## Results for crystals of three elements: longitudinal speed of sound and minimum optical phonon frequency

The longitudinal speed of sound and minimum optical phonon frequency of 8 crystals of three elements were computed at the PET-OMat-S level with UPET. The table below gives the results.

```
crystal            longitudinal speed of sound (km/s)  min. optical phonon at Γ (cm⁻¹)
Ti4NbN5 (I4/m)                                   8.98                              134
V2GePb (Pmmm)                                    4.25                             −115
NbMo5N6 (C2/m)                                   8.26                              150
RuWN2 (Cc)                                       5.16                               83
TaWO5 (Amm2)                                     6.35                               51
TaMoN2 (P6_3/mmc)                                7.49                              109
TiAgPt2 (P4/mmm)                                 4.10                               84
In2AsP (Pm)                                      4.27                               41
```

A higher minimum optical phonon frequency tended to go with a higher longitudinal speed of sound. An exception appeared between TiAgPt2 and TaWO5. The minimum optical phonon frequency was 84 cm⁻¹ for TiAgPt2 and 51 cm⁻¹ for TaWO5, but the longitudinal speed of sound was 4.10 km/s and 6.35 km/s, so the longitudinal speed of sound of TiAgPt2 was lower. The mean minimum optical phonon frequency was 119 cm⁻¹ for the 4 crystals that contain nitrogen and 15 cm⁻¹ for all other entries. The phonon frequencies were listed in the table, with imaginary frequencies given as negative values. Any such value showed that the structure was unstable in the form computed.